The table collects PBE results from CP2K for the band gap and effective electron mass of 7 crystals of three elements. The structures come from a prior relaxation with PBEsol. The mean atomic mass follows from the formula alone and is not a result of the calculations.

\begin{tabular}{lrrr}
\hline
crystal & mean atomic mass (u) & band gap (eV) & electron mass (mₑ) \\
\hline
Na3ClF2 (C2/m) & 23.7 & 5.0 & 0.50 \\
LiPN2 (I-42d) & 16.5 & 3.8 & 0.45 \\
LuGaO3 (C2/m) & 58.5 & 2.9 & 0.35 \\
AlGa4N5 (I-4) & 37.6 & 2.2 & 0.20 \\
MgZn3Te4 (Pm) & 91.4 & 1.3 & 0.10 \\
KCr3O8 (C2/m) & 26.9 & 0.5 & 1.12 \\
GaIn3N4 (C2/m) & 58.8 & 0.3 & 0.09 \\
\hline
\end{tabular}

KCr3O8 has the largest effective electron mass in the table (1.12 mₑ), and GaIn3N4 has the smallest effective electron mass (0.09 mₑ). The data show a broad trend in which the effective electron mass is smaller where the mean atomic mass is higher. Compared with LiPN2, KCr3O8 has a higher mean atomic mass (26.9 u against 16.5 u) but a larger effective electron mass (1.12 mₑ against 0.45 mₑ), contrary to the trend. The 3 crystals that contain gallium have a mean effective electron mass of 0.21 mₑ, and the others one of 0.54 mₑ.